The following table contains calculated values: the lattice parameters a of 7 crystals of space group P6_3/mmc that contain carbon, obtained with LDA in Quantum ESPRESSO 7.5. The column with the mean atomic mass requires no calculation, since it is determined by the formula alone.

```
crystal  a (Å)  mean atomic mass (u)
Zr2AlC    3.27                    55
MoC       2.88                    54
C         2.44                    12
HfC       3.79                    95
Ti2GeC    3.03                    45
Ti2AlC    3.01                    34
TaC       3.67                    96
```

As the mean atomic mass increases, the lattice parameter a mostly increases too. An exception is MoC. Its mean atomic mass of 54 u exceeds the 45 u of Ti2GeC, but its lattice parameter a, 2.88 Å, is smaller than that of Ti2GeC, 3.03 Å. The lattice parameter a is largest for HfC, at 3.79 Å, and smallest for C, at 2.44 Å.